**Point defects in crystals that contain carbon, computed maximum shift of a host atom, defect formation energy and gap between filled and empty levels**

This entry records calculated maximum shift of a host atom, defect formation energy and gap between filled and empty levels for 6 point defects in crystals that contain carbon. All values were obtained with r2SCAN as implemented in the unnamed code.

| crystal | crystal structure | defect | max. shift of a host atom (Å) | defect formation energy (eV) | gap between filled and empty levels (eV) |
|---|---|---|---|---|---|
| ScAl3C3 | P6_3/mmc | H interstitial, cell of 57 atoms | 0.38 | 0.748 | 0.000 |
| SiC | C2/m | Si vacancy (4-fold site), cell of 47 atoms | 0.46 | 2.420 | 0.081 |
| K2CO3 | C2/c | Cu interstitial, cell of 37 atoms | 1.45 | 4.154 | 1.053 |
| Si4SnC5 | P3m1 | Si-on-Sn antisite, cell of 40 atoms | 0.24 | -3.262 | 1.337 |
| SiC4 | R-3m | C-on-Si antisite, cell of 70 atoms | 0.19 | 1.806 | 1.523 |
| LiH3C3N3ClO3 | R3m | O vacancy, cell of 27 atoms | 0.22 | 4.336 | 3.823 |

The largest gap between filled and empty levels in the table belongs to the O vacancy in LiH3C3N3ClO3, at 3.823 eV. The smallest belongs to the H interstitial in ScAl3C3, at 0.000 eV. A larger gap between filled and empty levels generally goes together with a smaller maximum shift of a host atom in this table. Comparing the Cu interstitial in K2CO3 with the H interstitial in ScAl3C3 gives a counterexample. The gap between filled and empty levels is larger for the Cu interstitial in K2CO3 (1.053 eV against 0.000 eV), while the maximum shift of a host atom is larger (1.45 Å against 0.38 Å).

All defects are taken as neutral. Their energies are given for exchange of atoms with the pure elements.